### A table of crystals that contain bismuth and their density, minimum direct gap and volume per atom

VASP was used to compute the density, minimum direct gap and volume per atom of 14 crystals that contain bismuth with r2SCAN+rVV10. The table collects the results.

| crystal | density (g/cm³) | minimum direct gap (eV) | volume per atom (Å³) |
|---|---|---|---|
| Cd3Bi2S2Cl8 (C2/m) | 4.7 | 3.071 | 25.917 |
| Ca3BiN (Pm-3m) | 4.9 | 0.696 | 23.292 |
| BiSb3Te2Se4 (Cm) | 6.4 | 0.486 | 29.542 |
| ScGe2BiTe5 (P3m1) | 6.5 | 0.716 | 29.668 |
| BiSBr (Pnma) | 6.5 | 2.331 | 27.370 |
| Bi2S3 (R-3m) | 6.5 | 0.968 | 26.145 |
| Sn3Bi6Te11Se (Cm) | 7.2 | 0.731 | 33.754 |
| BiIO (Pnma) | 7.7 | 2.439 | 25.447 |
| BiClO (P4/nmm) | 7.8 | 3.378 | 18.593 |
| CuBiO2 (Pma2) | 7.8 | 1.236 | 16.287 |
| CuBiO2 (Immm) | 7.8 | 0.823 | 16.216 |
| Bi2BrClO2 (P4mm) | 7.9 | 3.053 | 19.737 |
| CuBiO2 (P2_1/m) | 8.1 | 1.312 | 15.694 |
| LiHf2BiO6 (Fm-3m) | 8.3 | 1.431 | 13.354 |

At the top for volume per atom stands Sn3Bi6Te11Se, with 33.754 Å³. At the bottom stands LiHf2BiO6, with 13.354 Å³. In most cases, the crystal with the larger volume per atom has the lower density. Sn3Bi6Te11Se and Cd3Bi2S2Cl8 go against the trend. The volume per atom is 33.754 Å³ for Sn3Bi6Te11Se and 25.917 Å³ for Cd3Bi2S2Cl8. But the density is 7.2 g/cm³ for Sn3Bi6Te11Se and 4.7 g/cm³ for Cd3Bi2S2Cl8, so it is higher for Sn3Bi6Te11Se. Sn3Bi6Te11Se has the larger volume per atom, but it is still denser than Cd3Bi2S2Cl8. Density is the mean atomic mass over the volume per atom. The mean atomic mass of Sn3Bi6Te11Se is 147.3 u, and that of Cd3Bi2S2Cl8 is 73.5 u. The heavier atoms decide the matter. ScGe2BiTe5 and Ca3BiN also go against the trend. ScGe2BiTe5 has the larger volume per atom, 29.668 Å³ against 23.292 Å³. Yet its density is higher, at 6.5 g/cm³ against 4.9 g/cm³. Why is ScGe2BiTe5 denser than Ca3BiN, when its volume per atom is larger? Its atoms are heavier on average: 115.2 u against 68.6 u. That extra mass more than makes up for the extra room. 3 crystals in the table contain tellurium. Their mean volume per atom is 30.988 Å³. For the rest, it is 20.732 Å³.